### Formation energy, density and mean nearest-neighbour distance for a set of crystals that contain arsenic

The table below lists the formation energy, density and mean nearest-neighbour distance of 10 crystals that contain arsenic, which we calculate with PBE in Quantum ESPRESSO.

| crystal | structure | formation energy (eV/atom) | density (g/cm³) | mean nearest-neighbour distance (Å) |
|---|---|---|---|---|
| Al4AsP3O16 | I-4 | -2.45 | 2.267 | 1.6139 |
| AlAsO4 | P3_121 | -1.91 | 3.150 | 1.7243 |
| B3AsN2 | C2/m | -0.42 | 3.665 | 1.5763 |
| Ga2In3As2P3 | Cm | -0.29 | 4.747 | 2.5100 |
| Sb2AsPF | C2/m | -0.45 | 5.053 | 2.3672 |
| Li2Ag2Sn2Sb3As | Fmm2 | -0.16 | 5.555 | 2.7170 |
| Ba2ZnBiAs | Ima2 | -0.85 | 5.946 | 2.9699 |
| Ga3In3As2N4 | P3m1 | 0.01 | 5.978 | 2.1923 |
| TiCuAs | P6_3/mmc | -0.35 | 6.788 | 2.4670 |
| B2BiAs | P-4m2 | 0.51 | 7.379 | 2.1927 |

In most cases, a crystal with a higher formation energy also has a higher density. An exception is Ga2In3As2P3: its formation energy of -0.29 eV/atom is higher than that of Ba2ZnBiAs (-0.85 eV/atom), while its density of 4.747 g/cm³ is lower than that of Ba2ZnBiAs (5.946 g/cm³). The same happens for Li2Ag2Sn2Sb3As and TiCuAs. Here Li2Ag2Sn2Sb3As has the higher formation energy of the two, -0.16 eV/atom against -0.35 eV/atom for TiCuAs, and yet its density is lower, at 5.555 g/cm³ compared with 6.788 g/cm³. The formation energy ranges from -2.45 eV/atom for Al4AsP3O16 to 0.51 eV/atom for B2BiAs.

Measured volumes are usually slightly smaller than those from PBE, so its densities run slightly low.